The following table collects the calculated mean nearest-neighbour distance, formation energy and minimum optical phonon frequency of 18 crystals of 5 elements. The calculations were carried out in MACE 0.3.16 at the MACE-MPA-0 level. Unlike the other columns, the mean atomic mass is obtained from the formula and not from calculation.

| crystal | structure | mean nearest-neighbour distance (Å) | formation energy (eV/atom) | mean atomic mass (u) | min. optical phonon at Γ (cm⁻¹) |
|---|---|---|---|---|---|
| Ca3Li3SbAsP | P-6 | 2.8516 | −0.98 | 41 | 107.6 |
| KZrTiBiO6 | Cm | 2.0318 | −2.61 | 48 | 78.3 |
| NaLiSc2Hf4O12 | Pm | 2.0602 | −3.41 | 51 | 66.0 |
| Ba3ZrNbSnO9 | Amm2 | 2.2519 | −2.88 | 57 | 60.7 |
| CdCuAgSiS4 | I-4 | 2.2852 | −0.48 | 55 | 41.5 |
| TiTa4NbC2N4 | P3m1 | 2.2060 | −0.83 | 79 | 35.4 |
| Na12In2CuAgO8 | Amm2 | 2.1826 | −1.19 | 34 | 35.3 |
| ZrHfNbPb3O9 | P3m1 | 2.1075 | −2.48 | 75 | 18.9 |
| SrCaTiPbO6 | I-4 | 2.1088 | −2.54 | 48 | −127.9 |
| BaHfTiSnO6 | F-43m | 2.1807 | −2.92 | 58 | −135.7 |
| HfSi2GePb2N8 | Cm | 1.9280 | −0.08 | 60 | −146.8 |
| CsCaHfNbO6 | F-43m | 2.2209 | −2.88 | 54 | −154.6 |
| LiLaHf3PbO9 | P3m1 | 2.0927 | −3.16 | 69 | −156.4 |
| CaZrTiPbO6 | F-43m | 2.1578 | −2.86 | 48 | −190.9 |
| CaZrSnPbO6 | F-43m | 2.2302 | −2.40 | 55 | −203.6 |
| HfNbSiGeO8 | Cm | 1.8840 | −2.61 | 42 | −203.7 |
| SrMgHfTiO6 | Pmmm | 2.1356 | −3.04 | 43 | −239.1 |
| KLaSnBiO6 | F-43m | 2.2507 | −1.90 | 60 | −252.8 |

Of all crystals listed, Ca3Li3SbAsP has the highest minimum optical phonon frequency (107.6 cm⁻¹) and KLaSnBiO6 the lowest (−252.8 cm⁻¹). The formation energy gives no reliable indication of the minimum optical phonon frequency in this set. Although the formation energy of Ba3ZrNbSnO9 (−2.88 eV/atom) is close to that of BaHfTiSnO6 (−2.92 eV/atom), their minimum optical phonon frequency differs markedly: 60.7 cm⁻¹ against −135.7 cm⁻¹. A negative entry in the table is to be read as an imaginary frequency. It follows that the corresponding structure does not represent a stable form.